For 11 crystals with the wurtzite structure, volume per atom and estimated Vickers hardness were calculated with PBE using VASP. The results are listed below.

| crystal | volume per atom (Å³) | estimated Vickers hardness (GPa) |
|---|---|---|
| AlN | 10.631 | 18.3 |
| InSb | 36.510 | 2.9 |
| BP | 11.744 | 24.6 |
| SiC | 10.500 | 27.9 |
| SiGe | 21.893 | 8.4 |
| GaSb | 29.997 | 4.3 |
| InAs | 29.649 | 3.7 |
| GaP | 20.853 | 7.6 |
| BSb | 18.350 | 13.0 |
| BN | 5.973 | 57.9 |
| InN | 16.093 | 8.0 |

InSb has the largest volume per atom, 36.510 Å³, and BN the smallest, 5.973 Å³. Crystals with a larger volume per atom mostly have a lower estimated Vickers hardness. BP and AlN do not fit this pattern. Volume per atom is larger for BP (11.744 Å³ against 10.631 Å³), while its estimated Vickers hardness is higher (24.6 GPa against 18.3 GPa). The 3 entries that contain antimony have an average volume per atom of 28.286 Å³, compared with 15.917 Å³ for all other entries.